For 10 films with (001) faces, we calculated the work function, surface energy, mean nearest-neighbour distance and band gap with r2SCAN, using VASP. The results are given below.

\begin{tabular}{lrrrrrr}
\hline
crystal & crystal structure & film & work function (eV) & surface energy (J/m²) & mean nearest-neighbour distance (Å) & band gap (eV) \\
\hline
AlAs(001) & rock salt & 5.2 Å & 5.14 & 0.380 & 2.5136 & 0.00 \\
Sn(001) & I4\_1/amd & 8.7 Å & 4.07 & 0.613 & 2.9805 & 0.00 \\
La(001) & fcc & 15.4 Å & 2.69 & 0.734 & 3.6132 & 0.00 \\
Cd(001) & I4/mmm & 10.1 Å & 3.91 & 0.889 & 2.9855 & 0.00 \\
SrSi2(001) & P4\_332 & 6.6 Å & 3.41 & 0.918 & 2.6270 & 0.00 \\
Al3Ru2(001) & I4/mmm & 21.4 Å & 3.27 & 1.397 & 2.5268 & 0.00 \\
CoGe(001) & P2\_13 & 7.0 Å & 4.54 & 1.409 & 2.3310 & 0.00 \\
SbO2(001) & C2/c & 11.7 Å & 6.62 & 1.788 & 1.9984 & 0.00 \\
TiIrSi2(001) & P2\_1/m & 12.0 Å & 5.00 & 1.881 & 2.4128 & 0.00 \\
ZrTi4N5(001) & Immm & 7.6 Å & 2.87 & 2.907 & 2.0245 & 0.00 \\
\hline
\end{tabular}

The surface energy spans from 0.380 J/m² for AlAs(001) to 2.907 J/m² for ZrTi4N5(001). Where the mean nearest-neighbour distance is larger, the surface energy is usually lower. The trend does not hold for Cd(001) and AlAs(001). Although the mean nearest-neighbour distance of Cd(001) is larger (2.9855 Å compared with 2.5136 Å), its surface energy is higher, at 0.889 J/m² against 0.380 J/m². AlAs(001) and Al3Ru2(001) are close in mean nearest-neighbour distance (2.5136 Å versus 2.5268 Å) but differ clearly in surface energy (0.380 J/m² versus 1.397 J/m²).